For 8 crystals of space group I4/mmm, we calculated the density and volume per atom with r2SCAN, using VASP 6.6.1, and collect the results here. No calculation is needed for the mean atomic mass, which the formula fixes.

| crystal | density (g/cm³) | volume per atom (Å³) | mean atomic mass (u) |
|---|---|---|---|
| Ti3Pt5 | 15.3 | 15.17 | 140 |
| RhIr2B2 | 14.9 | 11.35 | 102 |
| WSi2 | 9.9 | 13.43 | 80 |
| Al2Ru | 6.3 | 13.72 | 52 |
| Li2Rh | 5.0 | 12.86 | 39 |
| ScBe3 | 2.6 | 11.61 | 18 |
| Mg | 1.8 | 22.40 | 24 |
| Li | 0.6 | 18.80 | 7 |

As the density rises, the mean atomic mass mostly rises too, though not in every case. Despite a density of 2.6 g/cm³, higher than the 1.8 g/cm³ of Mg, ScBe3 has a mean atomic mass of 18 u, which is lower than the 24 u of Mg. The volume per atom of Mg, 22.40 Å³, exceeds that of ScBe3, 11.61 Å³. This is why Mg is the less dense crystal, even with heavier atoms. In this set, the density is highest for Ti3Pt5 (15.3 g/cm³) and lowest for Li (0.6 g/cm³).